# The surface energy and mean nearest-neighbour distance of films that contain iron, as calculated

Listed below are 11 films that contain iron with their surface energy and mean nearest-neighbour distance. All values were calculated with PET-OMat-S in UPET.

```
crystal          crystal structure    film  surface energy (J/m²)  mean nearest-neighbour distance (Å)
MgFeF4(010)                   Cmmm  10.2 Å                  0.629                               1.9978
VFeSi2(100)                   P2_1   9.1 Å                  2.196                               2.3308
LaFe2P2(101)                I4/mmm  10.7 Å                  1.567                               2.3617
Fe5Co2Ni3(110)                P2/m   6.4 Å                  2.463                               2.3971
MnFe2(001)                    Fmmm   6.0 Å                  2.499                               2.4339
MnFe2Co(110)                  P4mm   3.9 Å                  2.451                               2.4343
FeNi2Pt(110)                  Pmmm   4.2 Å                  1.778                               2.4717
Fe3CoNiPd(010)                Amm2   5.5 Å                  2.167                               2.4738
BaFe2As2(101)               I4/mmm   3.8 Å                  0.822                               2.5608
FeCoPd2(110)                  Pmmm   6.6 Å                  1.587                               2.5953
MnAl2FeSn2(001)              P-4m2   6.0 Å                  0.684                               2.6167
```

No clear relation between the mean nearest-neighbour distance and the surface energy can be seen in this table. A mean surface energy of 2.167 J/m² is found for the 4 crystals that contain cobalt, compared with 1.454 J/m² for the rest.

FeCoPd2(110) and MnAl2FeSn2(001) have nearly the same mean nearest-neighbour distance (2.5953 Å and 2.6167 Å), but clearly different surface energies: 1.587 J/m² and 0.684 J/m². Of all crystals listed, MnFe2(001) has the highest surface energy, at 2.499 J/m², and MgFeF4(010) the lowest, at 0.629 J/m².